## Point defects in crystals that contain titanium, calculated gap between filled and empty levels and maximum atomic spin moment

The table lists the gap between filled and empty levels and maximum atomic spin moment of 9 point defects in crystals that contain titanium, calculated with HSE06 in VASP. Structural relaxation preceded these calculations and was carried out with r2SCAN.

```
crystal	crystal structure	defect	gap between filled and empty levels (eV)	max. spin moment of an atom (μB)
MgTiO3	R-3	12.5% Nb	0.000	0.1
Sr3Ti2O7	I4/mmm	Sc-doped, cell of 48 atoms	0.000	0.1
HfTiO4	Pc	H interstitial, cell of 25 atoms	1.477	0.6
Ba3ZrTi2O9	Amm2	Ba vacancy (site 1 of 2), cell of 29 atoms	0.000	0.4
TiVO3	R3c	Mg-doped, cell of 40 atoms	1.020	2.3
SrTiO3	I4/mcm	16.7% N	0.000	0.6
TiNiO3	R-3	25% Fe	1.981	3.7
BaTiO3	P4mm	12.5% Mg	0.000	0.2
Zr3TiO8	P-43m	12.5% N	0.000	0.5
```

The gap between filled and empty levels and the maximum atomic spin moment generally rise together across the table. The tendency does not hold for the H interstitial in HfTiO4 and Mg-doped TiVO3. Although the H interstitial in HfTiO4 has the larger gap between filled and empty levels, 1.477 eV compared with 1.020 eV, its maximum atomic spin moment of 0.6 μB is smaller than the 2.3 μB of Mg-doped TiVO3.